The following 12 films with (100) faces were calculated with MACE-MPA-0. The program was MACE. The table shows their mean nearest-neighbour distance and surface energy.

| crystal | crystal structure | film | mean nearest-neighbour distance (Å) | surface energy (J/m²) |
|---|---|---|---|---|
| Sr3Hg2(100) | P4/mbm | 13.7 Å | 3.386 | 0.43 |
| SiO2(100) | rutile | 8.4 Å | 1.751 | 0.98 |
| CoCu(100) | C2/m | 14.4 Å | 2.431 | 1.57 |
| MnAlGe(100) | P4/nmm | 7.8 Å | 2.481 | 1.42 |
| ZrO2(100) | Pca2_1 | 5.3 Å | 2.037 | 0.91 |
| TaW(100) | C2/m | 11.2 Å | 2.738 | 3.34 |
| KCdSb(100) | P4/nmm | 14.4 Å | 3.156 | 0.37 |
| SnSiO4(100) | Pmn2_1 | 6.0 Å | 1.781 | 0.58 |
| NiAs2(100) | Pnnm | 7.1 Å | 2.297 | 1.16 |
| MgMn2Ir(100) | Ama2 | 6.7 Å | 2.640 | 1.27 |
| ZrTiN(100) | Pmn2_1 | 6.3 Å | 2.055 | 2.10 |
| MnGaFeBi(100) | Pmn2_1 | 6.2 Å | 2.596 | 0.95 |

The table gives no sign of a clear link between the mean nearest-neighbour distance and the surface energy. A similar mean nearest-neighbour distance does not imply a similar surface energy. For ZrO2(100) the values are 2.037 Å and 0.91 J/m². For ZrTiN(100) they are 2.055 Å and 2.10 J/m². Of all entries, TaW(100) has the highest surface energy (3.34 J/m²). At the other end stands KCdSb(100), with 0.37 J/m².